Distance to the site's neighbours and change in volume per atom of arsenic-doped crystals

The table below lists the distance to the site's neighbours and change in volume per atom of 11 arsenic-doped crystals, all calculated with PBE in GPAW 26.7.0.

| crystal | crystal structure | defect | mean distance to neighbours (Å) | change in volume (%) |
|---|---|---|---|---|
| VCoSi | half-Heusler | As-doped, cell of 24 atoms | 2.369 | 0.62 |
| GaCuTeS | I2_12_12_1 | As-doped, cell of 32 atoms | 2.423 | 0.75 |
| Si | R-3 | As-doped, cell of 32 atoms | 2.478 | 0.75 |
| GaAgSe2 | I-42d | As-doped, cell of 32 atoms | 2.514 | −0.12 |
| Si3Ge2 | R3m | As-doped, cell of 40 atoms | 2.520 | 0.35 |
| Si3Ge4Sn | Amm2 | As-doped, cell of 32 atoms | 2.536 | 0.68 |
| SiGe6 | R3m | As-doped, cell of 42 atoms | 2.558 | 0.96 |
| NbReSi | P-62m | As-doped, cell of 27 atoms | 2.588 | 1.37 |
| Ge4TeSe2S | R3m | As-doped, cell of 32 atoms | 2.621 | −1.45 |
| W4Si7Ge | Amm2 | As-doped, cell of 24 atoms | 2.693 | 1.04 |
| Zr2Hf2Si4Se3S | I4mm | As-doped, cell of 48 atoms | 2.716 | 0.18 |

Of all the crystals here, As-doped Ge4TeSe2S has the smallest change in volume per atom, −1.45 %, and As-doped NbReSi the largest, 1.37 %. I don't see any clear relation between distance to the site's neighbours and change in volume per atom in this table. Mean change in volume per atom: −0.46 % for the 3 crystals that contain selenium, 0.82 % for all others.